## Films with (010) faces that contain oxygen: surface energy and mean nearest-neighbour distance

Here are 14 films with (010) faces that contain oxygen with their surface energy and mean nearest-neighbour distance. The values come from rigid-ion Morse calculations run in LAMMPS.

\begin{tabular}{lrrrr}
\hline
crystal & crystal structure & film & surface energy (J/m²) & mean nearest-neighbour distance (Å) \\
\hline
MgZn3O4(010) & Amm2 & 7.9 Å & 2.915 & 1.8937 \\
ZrO2(010) & P2\_1/c & 7.8 Å & 3.823 & 2.0524 \\
SnO2(010) & Pbcn & 5.8 Å & 1.914 & 1.9573 \\
Sc2TiSiO7(010) & Cm & 4.3 Å & 1.594 & 1.7557 \\
Mg2SiO4(010) & Pbam & 13.2 Å & 1.729 & 1.8469 \\
Al2O3(010) & Pbcn & 9.6 Å & 3.150 & 1.8005 \\
SiGeO4(010) & Cmmm & 12.4 Å & 1.851 & 1.7776 \\
Li2O(010) & Pnma & 9.3 Å & 0.974 & 1.9497 \\
SrFeCuO3(010) & Amm2 & 7.9 Å & 1.395 & 1.9447 \\
CaAl2O4(010) & P2\_1/m & 5.7 Å & 1.619 & 1.9169 \\
Ca2SnO4(010) & Pbam & 9.7 Å & 1.493 & 2.1106 \\
MgZnO2(010) & Cm & 5.0 Å & 1.276 & 1.9331 \\
ZrGeO4(010) & Cmmm & 13.4 Å & 2.135 & 1.9181 \\
GeSnO4(010) & Cmmm & 6.6 Å & 1.783 & 1.8820 \\
\hline
\end{tabular}

At the top end for mean nearest-neighbour distance is Ca2SnO4(010) with 2.1106 Å. At the bottom is Sc2TiSiO7(010) with 1.7557 Å. There's no clear trend linking the mean nearest-neighbour distance to the surface energy among these crystals.